For 12 point defects in crystals that contain germanium, the outward shift of the neighbours and gap between filled and empty levels shown below come from calculations with r2SCAN, run in VASP 6.6.1.

| crystal | crystal structure | defect | mean outward shift of neighbours (Å) | gap between filled and empty levels (eV) |
|---|---|---|---|---|
| Si2GeSnO8 | C2 | O vacancy (site 2 of 4), cell of 23 atoms | -0.29 | 3.9 |
| HfGeO4 | Cmmm | Hf-on-Ge antisite, cell of 24 atoms | 0.12 | 2.9 |
| GeC7 | P-43m | C-on-Ge antisite, cell of 64 atoms | -0.23 | 2.7 |
| SiGe2 | P3m1 | Ge vacancy (next to 1 Ge and 3 Si), cell of 23 atoms | -0.61 | 0.0 |
| ZnGeP2 | I-42d | Ge-on-Zn antisite, cell of 32 atoms | 0.01 | 0.0 |
| CaGe2 | R-3m | Ca vacancy, cell of 23 atoms | -0.02 | 0.0 |
| GeSn2Te2Se | P3m1 | Ge vacancy, cell of 23 atoms | 0.03 | 0.0 |
| GeSb2Te4 | – | Ge-on-Te antisite (next to 3 Sb), sheet, cell of 28 atoms | -0.23 | 0.0 |
| Si2Ge | Pm | Si vacancy (site 1 of 8), cell of 23 atoms | -0.04 | 0.0 |
| Si7Ge | I-42m | Si vacancy (site 3 of 3), cell of 31 atoms | -0.08 | 0.0 |
| Si10Ge12SnPb | P1 | Si vacancy (site 6 of 10), cell of 23 atoms | -0.28 | 0.0 |
| Si10GeSn | Cm | Si vacancy (site 2 of 6), cell of 35 atoms | -0.21 | 0.0 |

In this table, gap between filled and empty levels and outward shift of the neighbours show no clear relation to each other.